# Single layers that contain oxygen: mean nearest-neighbour distance and band gap

Below are mean nearest-neighbour distance and band gap of 6 single layers that contain oxygen. None of the values is measured. They were computed in VASP 6.6.1 with LDA.

| crystal | mean nearest-neighbour distance (Å) | band gap (eV) |
|---|---|---|
| WMoO6 | 1.7768 | 0.993 |
| RuO2 | 1.9676 | 0.000 |
| ZrHfSeS2O3 | 2.0014 | 0.905 |
| TiClO | 2.1087 | 0.000 |
| NbSeO | 2.2368 | 0.000 |
| Bi3O4 | 2.3437 | 0.000 |

The mean nearest-neighbour distance and the band gap tend to move in opposite directions. Crystals with a larger mean nearest-neighbour distance mostly have a smaller band gap. The trend fails for ZrHfSeS2O3 and RuO2. By mean nearest-neighbour distance, ZrHfSeS2O3 is ahead: 2.0014 Å against 1.9676 Å. By band gap, the result is larger for ZrHfSeS2O3: 0.905 eV against 0.000 eV.